Calculated formation energy, bulk modulus, transverse speed of sound and Poisson's ratio of crystals of space group Pm

Listed below are the formation energy, bulk modulus, transverse speed of sound and Poisson's ratio of 9 crystals of space group Pm, each of them calculated at the SevenNet-0 level with SevenNet.

| crystal | formation energy (eV/atom) | bulk modulus (GPa) | transverse speed of sound (km/s) | Poisson's ratio |
|---|---|---|---|---|
| CsK3Ag2Bi2 | −0.3496 | 12.8 | 1.1 | 0.30 |
| Al5CoCuIrRu2 | −0.7061 | 176.8 | 2.5 | 0.37 |
| Ni3PtSi2Ge2 | −0.4626 | 146.0 | 1.9 | 0.40 |
| AlGaSbP | −0.2912 | 60.0 | 2.3 | 0.34 |
| Ni8Si3Ge5 | −0.3749 | 141.4 | 2.1 | 0.39 |
| Ti2TaPd3SiGe2 | −0.6790 | 148.8 | 1.8 | 0.41 |
| Ta3AgW4 | −0.0143 | 243.3 | 1.5 | 0.42 |
| La2C2BrN4Cl | −1.2868 | 71.0 | 2.4 | 0.33 |
| GeSn5N8 | 0.2103 | 100.5 | 2.5 | 0.34 |

Of all the crystals listed, Ta3AgW4 shows the highest bulk modulus (243.3 GPa), while the lowest bulk modulus belongs to CsK3Ag2Bi2 (12.8 GPa). In most cases, a crystal whose Poisson's ratio is higher than that of another also has the higher bulk modulus of the two, though some pairs depart from this pattern. An exception can be seen in Ni3PtSi2Ge2 compared with Al5CoCuIrRu2, since Ni3PtSi2Ge2 has a higher Poisson's ratio (0.40 as opposed to 0.37) but a lower bulk modulus (146.0 GPa as opposed to 176.8 GPa).